# Density of states near the Fermi level and maximum atomic spin moment for films with (001) faces

This table holds calculated density of states near the Fermi level and maximum atomic spin moment for 14 films with (001) faces. The method was PBE, and the program was Quantum ESPRESSO 7.5.

```
crystal          crystal structure                     film  DOS within 0.2 eV of the Fermi level (states/eV per atom)  max. spin moment of an atom (μB)
SrMgFeO4(001)                    –  12 Å, Mg at the surface                                                       0.17                               2.4
SrCdFeO4(001)                    –  12 Å, Cd at the surface                                                       0.24                               2.6
Ti3Se2O4(001)                    –   9 Å, Se at the surface                                                       0.43                               0.3
LiFeO2(001)               I4_1/amd                    8.4 Å                                                       0.44                               3.4
Ba2RuO4(001)                I4/mmm                   20.4 Å                                                       0.49                               0.9
LaMnSi2(001)                  Cmcm                    6.0 Å                                                       0.51                               2.9
Fe2MoB4(001)                  Immm                   18.9 Å                                                       0.52                               1.7
Al2Fe5B3(001)                    –   7 Å, Al at the surface                                                       0.63                               1.7
FeCo(001)                     Imma                    8.1 Å                                                       0.79                               2.9
Fe2NiPt3(001)                 P2/m                   19.8 Å                                                       1.01                               3.2
FeMo2(001)                    Fmmm                    6.4 Å                                                       1.03                               2.4
Fe2CuAuSb2(001)                  –   8 Å, Sb at the surface                                                       1.10                               2.8
Fe2Ni3(001)                   Immm                    6.3 Å                                                       1.12                               2.8
Co(001)                        fcc                    3.5 Å                                                       1.20                               1.8
```

The density of states near the Fermi level spans from 0.17 states/eV per atom for SrMgFeO4(001) to 1.20 states/eV per atom for Co(001). Sorting by maximum atomic spin moment does not sort the density of states near the Fermi level in any clear way. Group 1: the 5 crystals that contain oxygen, mean density of states near the Fermi level 0.35 states/eV per atom. Group 2: all others, mean density of states near the Fermi level 0.88 states/eV per atom.